Below are the band gap and mean nearest-neighbour distance of 11 films that contain gallium. The calculations used PBE as implemented in GPAW.

| crystal | crystal structure | film | band gap (eV) | mean nearest-neighbour distance (Å) |
|---|---|---|---|---|
| LiGaS2(11-20) | R3m | 7.2 Å | 3.00 | 2.3529 |
| Ga2AsP(11-20) | R3m | 11.8 Å | 1.09 | 2.4105 |
| Ga2SbAs(110) | – | 8 Å, Sb at the surface | 0.47 | 2.4976 |
| Ga2InAs3(100) | I-4m2 | 10.4 Å | 0.68 | 2.5217 |
| Ga3Sb2As(010) | Imm2 | 19.3 Å | 0.20 | 2.5630 |
| GaInBiAs(11-20) | R3m | 4.5 Å | 1.04 | 2.5788 |
| TaNbGa6(110) | Cmme | 4.6 Å | 0.00 | 2.5969 |
| CsGaS2(001) | C2/c | 11.1 Å | 2.65 | 2.6007 |
| GaCuTe2(11-20) | R-3m | 6.1 Å | 0.00 | 2.6714 |
| YGaSi(11-20) | – | 8 Å, Si at the surface | 0.00 | 2.6785 |
| NaLaGa8(010) | C2/m | 4.4 Å | 0.00 | 2.7517 |

Compared pair by pair, the crystal whose band gap is larger usually has the smaller mean nearest-neighbour distance. CsGaS2(001) and Ga2SbAs(110) run counter to this tendency. The band gap of CsGaS2(001) (2.65 eV) exceeds that of Ga2SbAs(110) (0.47 eV), whereas the mean nearest-neighbour distance of CsGaS2(001) (2.6007 Å) is larger than that of Ga2SbAs(110) (2.4976 Å). NaLaGa8(010) has the largest mean nearest-neighbour distance in the table, 2.7517 Å, and LiGaS2(11-20) has the smallest mean nearest-neighbour distance, 2.3529 Å.